VASP was used to calculate minimum optical phonon frequency and bulk modulus at the PBEsol level for 7 crystals that contain sulfur, and the table reports the values obtained. Unlike the other quantities, the mean atomic mass requires no calculation of the crystal. It is fixed by the formula.

```
crystal    structure  min. optical phonon at Γ (cm⁻¹)  bulk modulus (GPa)  mean atomic mass (u)
Al3S4          Fd-3m                           124.92                89.3                 29.88
GaInCu2S4      I-42m                            69.20                81.9                 54.98
Lu2ZnS4       spinel                            47.99                78.0                 77.65
Zn3SeS2        I-4m2                            66.64                73.9                 56.54
Cd4TeSe2S         Pm                            23.31                50.4                 95.91
Hg4TeSe2S       P3m1                            16.35                49.4                140.00
Ag2S            Cmcm                            28.05                33.1                 82.60
```

Minimum optical phonon frequency ranges from 16.35 cm⁻¹ for Hg4TeSe2S to 124.92 cm⁻¹ for Al3S4. The ranking by minimum optical phonon frequency is the ranking by mean atomic mass inverted, with no exception. The 3 crystals that contain selenium have a mean minimum optical phonon frequency of 35.43 cm⁻¹. The others have a mean of 67.54 cm⁻¹.